This table holds calculated minimum direct gaps for 8 crystals of two elements. The calculations used PBEsol+D3(BJ) and were run in VASP 6.6.1. I took the structures from an earlier relaxation with PBE. The mean atomic mass column is derived from the formulas, not from the calculations.

| crystal | mean atomic mass (u) | minimum direct gap (eV) |
|---|---|---|
| MgO (rock salt) | 20 | 4.3 |
| SiC (wurtzite) | 20 | 3.8 |
| Si3N4 (Fd-3m) | 20 | 3.3 |
| BP (wurtzite) | 21 | 2.7 |
| Ga2O3 (R-3c) | 37 | 2.6 |
| Ga2O3 (C2/m) | 37 | 1.9 |
| K2Se5 (P2_12_12_1) | 68 | 1.0 |
| CdTe (wurtzite) | 120 | 0.5 |

The largest minimum direct gap in the table belongs to MgO (4.3 eV), the smallest to CdTe (0.5 eV). Crystals with a larger minimum direct gap mostly have a lower mean atomic mass.